# A comparison of minimum direct gaps in crystals that contain oxygen

The table below lists the minimum direct gaps of 15 crystals that contain oxygen, calculated with HSE06@PBE in GPAW 26.7.0. The geometries were taken from an earlier relaxation with PBEsol. The mean atomic mass requires no calculation of the kind reported here, since it is fixed by the chemical formula.

```
crystal            structure  minimum direct gap (eV)  mean atomic mass (u)
Sr4Sb2O               I4/mmm                    1.746                 87.14
InSbOF5                 C2/m                    1.790                 43.45
AlBiO3      cubic perovskite                    3.042                 56.79
SiGeSn2O8                 Pm                    3.344                 38.84
Ba2LiInO4             P4/mmm                    3.409                 57.55
LiInMoO4                  Cm                    3.483                 40.24
LuGa2BiO6             P4/mmm                    3.799                 61.94
LiInO2                  R-3m                    4.004                 38.44
NbInPb2O6               Amm2                    4.021                 71.81
Na2TeO4                 Cmcm                    4.074                 33.94
Ga2O3                   Ia-3                    4.258                 37.49
LiAlSn2O6                 R3                    4.395                 36.73
MgZnW2O8                  P2                    5.018                 48.78
KNO3                     R3m                    5.173                 20.22
Li2SiSnCO7            P2_1/m                    5.266                 23.72
```

With a minimum direct gap of 5.266 eV, Li2SiSnCO7 stands at the top of the set. Sr4Sb2O stands at the bottom, with 1.746 eV. In the majority of cases, the crystals of higher mean atomic mass are those of smaller minimum direct gap. One departure from the trend concerns NbInPb2O6 and InSbOF5. With 71.81 u against 43.45 u, NbInPb2O6 has the higher mean atomic mass, but its minimum direct gap (4.021 eV) is larger than that of InSbOF5 (1.790 eV).